For 7 films that contain aluminium, the surface energy and work function given here come from PBE calculations run in CP2K.

| crystal | crystal structure | film | surface energy (J/m²) | work function (eV) |
|---|---|---|---|---|
| Al4RuOs(100) | C2/m | 8.4 Å | 1.87 | 3.193 |
| AlNiCu(100) | I4mm | 5.9 Å | 1.85 | 4.401 |
| Al9Ir2(001) | P2_1/c | 4.4 Å | 1.62 | 4.535 |
| TiAl(11-20) | WC type | 8.6 Å | 1.50 | 3.414 |
| Al2Au(110) | antifluorite | 8.6 Å | 1.24 | 4.749 |
| Al2In2CoAu(11-20) | R-3m | 8.4 Å | 0.99 | 4.278 |
| Al3Ga2(010) | C2/m | 7.4 Å | 0.70 | 3.918 |

The surface energies span 0.70 J/m² (Al3Ga2(010)) to 1.87 J/m² (Al4RuOs(100)). No clear link between work function and surface energy appears among these crystals.